The table below lists the density and effective hole mass of 8 crystals of space group C2/m. All values were calculated with PBEsol in GPAW.

```
crystal,density (g/cm³),hole mass (mₑ)
KNa2N9,1.834,2.28
HfSi2GeO8,6.377,1.49
Si3SnO8,5.148,1.32
Si6GeSnO16,4.944,1.29
Cs3I2Br,4.663,1.07
NaLi2Y3S6,3.350,0.87
Ba2BiSbO6,7.482,0.78
Na2LiY3S6,3.328,0.67
```

In this table the density and the effective hole mass show no clear relation to each other. The largest effective hole mass in the table belongs to KNa2N9, at 2.28 mₑ. At the other end, Na2LiY3S6 has the smallest effective hole mass, at 0.67 mₑ.